## Volume per atom, degree of spin polarisation near the Fermi level, net spin moment per atom and density of crystals of space group Pmmm that contain platinum

For 9 crystals of space group Pmmm that contain platinum, the table gives the volume per atom, degree of spin polarisation near the Fermi level, net spin moment per atom and density. The calculations used PBEsol as implemented in Quantum ESPRESSO 7.5.

```
crystal      volume per atom (Å³)  degree of spin polarisation (%)  net moment per atom (μB)  density (g/cm³)
Fe2NiPt                     12.15                               45                      1.62           12.487
Mn2Ni3Pt3                   12.69                               16                      1.14           14.246
Fe2CoNi2Pt3                 12.57                               40                      1.29           14.418
Ni3Pd2Pt3                   13.27                               46                      0.43           15.236
Fe2Co3Ni2Pt                 11.24                               54                      1.49           11.101
AlCoNiPt                    12.21                               65                      0.45           11.546
Fe2Ni2PdPt3                 13.12                               55                      1.19           14.565
MnFe3Pd2Pt2                 13.52                               45                      1.69           12.671
MnFe3Ni2Pt2                 12.38                               42                      1.73           12.243
```

The largest volume per atom in the table is that of MnFe3Pd2Pt2, 13.52 Å³. The smallest is that of Fe2Co3Ni2Pt, 11.24 Å³. In general, a larger volume per atom goes with a higher density, with some exceptions. For MnFe3Pd2Pt2 and Fe2CoNi2Pt3 the order is not as expected. MnFe3Pd2Pt2 has a larger volume per atom (13.52 Å³ against 12.57 Å³) and a lower density (12.671 g/cm³ against 14.418 g/cm³). Two quantities set the density: the mean atomic mass and the volume per atom. Their ratio, in u per Å³, times 1.6605 gives the density in g/cm³. The 3 crystals that contain palladium have a mean volume per atom of 13.30 Å³. The others have a mean of 12.21 Å³.